The values in the table are computed ones: the band gaps of 19 crystals that contain magnesium, from PBEsol runs in VASP 6.6.1. The crystal structures were relaxed beforehand with PBE, a different method from the one used for these values. The mean atomic mass in the table is not a result of the calculations but follows directly from the formula.

```
crystal     structure  band gap (eV)  mean atomic mass (u)
MgF2             Imma          6.429                  20.8
MgF2             Pa-3          6.527                  20.8
MgV2SiO8         Amm2          0.776                  23.5
Mg2SiGeO6          R3          4.338                  24.5
Mg3ZnO4          R-3m          3.025                  25.3
Mg4Si3SnN8       P3m1          0.714                  25.8
CaMgTi4O8        Amm2          0.000                  27.4
MgZn2O3          Pmm2          1.202                  33.8
MgZn3O4          Amm2          1.168                  35.6
Mg3CdGe4O8         Pm          1.309                  37.7
MgZn7O8           R3m          0.689                  38.1
Mg6Te2SeS3       P31m          1.827                  48.0
MgZn2Se3         P3m1          1.306                  65.3
MgAg6O4        P6_3mc          0.000                  66.9
Mg3ScAg4        Im-3m          0.000                  68.7
MgIn           P4/mmm          0.000                  69.6
MgHf2IN3       P4/mmm          0.000                  78.6
LiMgHgPd        F-43m          0.000                  84.6
CaMg2HgTe4        R3m          0.000                 100.0
```

Most crystals with a higher mean atomic mass show a smaller band gap, but this holds as a tendency rather than a rule. The tendency does not hold for Mg6Te2SeS3 and Mg4Si3SnN8. The mean atomic mass of Mg6Te2SeS3 is higher, 48.0 u compared with 25.8 u, but its band gap, 1.827 eV, is larger than that of Mg4Si3SnN8, 0.714 eV.